Values of mean nearest-neighbour distance, refractive index, static permittivity and band gap for 7 crystals that contain yttrium are given below. They were calculated with the unnamed code at the PBEsol level.

\begin{tabular}{lrrrrr}
\hline
crystal & structure & mean nearest-neighbour distance (Å) & long-wavelength refractive index & static relative permittivity & band gap (eV) \\
\hline
YScV2O8 & I-4 & 1.8145 & 2.37 & 21.8 & 2.5 \\
Y3InO6 & R3 & 2.1865 & 2.08 & 15.3 & 3.6 \\
La3YO6 & Cm & 2.3260 & 2.19 & 25.3 & 3.8 \\
YClO & P4/nmm & 2.4906 & 2.10 & 16.8 & 4.9 \\
La2YCu3O6 & C2/m & 1.9372 & 2.24 & 12.3 & 2.4 \\
Y2O3 & R-3c & 2.2239 & 2.05 & 15.8 & 4.4 \\
Y2TaNbO8 & C2 & 1.9566 & 2.19 & 20.0 & 3.7 \\
\hline
\end{tabular}

- Where the mean nearest-neighbour distance is larger, the band gap is mostly larger too.
- Compare Y3InO6 with Y2TaNbO8. The mean nearest-neighbour distance is 2.1865 Å for Y3InO6 and 1.9566 Å for Y2TaNbO8. The band gap is 3.6 eV for Y3InO6 and 3.7 eV for Y2TaNbO8, so Y3InO6 has the smaller band gap despite its larger mean nearest-neighbour distance.
- Of all crystals listed, YClO has the largest mean nearest-neighbour distance (2.4906 Å) and YScV2O8 the smallest (1.8145 Å).

Calculations of this kind do not show whether all of these crystals can be made. Some exist only on paper.